None of the values in this table are measured. The outward shift of the neighbours, defect formation energy and density of states near the Fermi level of these 14 point defects in crystals that contain zirconium come from PBEsol calculations carried out in VASP.

| crystal | crystal structure | defect | mean outward shift of neighbours (Å) | defect formation energy (eV) | DOS within 0.4 eV of the Fermi level (states/eV per atom) |
|---|---|---|---|---|---|
| ZrTaC2 | P4/mmm | Ta-on-Zr antisite, cell of 32 atoms | 0.0 | 0.46 | 0.27 |
| Zr2Ga | I4/mcm | Zr-on-Ga antisite, cell of 24 atoms | 0.1 | 0.58 | 0.92 |
| ZrTa2C3 | P-3m1 | C vacancy (site 3 of 4), cell of 35 atoms | 0.1 | 0.92 | 0.30 |
| ZrTiNO | R3m | Ti vacancy, cell of 27 atoms | 0.1 | 1.28 | 0.37 |
| ZrCo2 | cubic Laves | Zr vacancy, cell of 23 atoms | -0.1 | 2.05 | 1.35 |
| Zr3Hf | P-6m2 | Hf vacancy, cell of 35 atoms | 0.0 | 2.33 | 1.07 |
| ZrHf | WC type | Hf vacancy, +3% biaxial strain in the (0001) plane, cell of 35 atoms | 0.0 | 2.36 | 1.03 |
| ZrHf3N4 | Pmmm | Hf vacancy (site 1 of 2), cell of 31 atoms | 0.1 | 2.79 | 0.29 |
| Zr2Ti3N5 | C2/m | Zr vacancy, cell of 29 atoms | 0.0 | 3.24 | 0.32 |
| ZrHfN2 | I4_1/amd | N vacancy, cell of 31 atoms | 0.0 | 3.53 | 0.32 |
| ZrHfTiN3 | P3m1 | N vacancy (next to 3 Hf and 3 Zr), cell of 23 atoms | 0.0 | 3.69 | 0.38 |
| ZrW2 | cubic Laves | W vacancy, cell of 23 atoms | -0.1 | 4.21 | 0.75 |
| ZrHfMo4 | F-43m | Zr vacancy, cell of 23 atoms | 0.0 | 5.76 | 0.79 |
| ZrHfCN | P3m1 | Zr vacancy, cell of 35 atoms | 0.1 | 6.53 | 0.31 |

The highest defect formation energy in the table belongs to the Zr vacancy in ZrHfCN, at 6.53 eV, and the lowest to the Ta-on-Zr antisite in ZrTaC2, at 0.46 eV. Knowing the outward shift of the neighbours of a crystal here tells you little about its defect formation energy. Among the crystals that contain hafnium, of which there are 7, the defect formation energy averages 3.86 eV. The rest of the table averages 1.82 eV.

The defect energies assume neutral defects and atoms exchanged with the pure elements.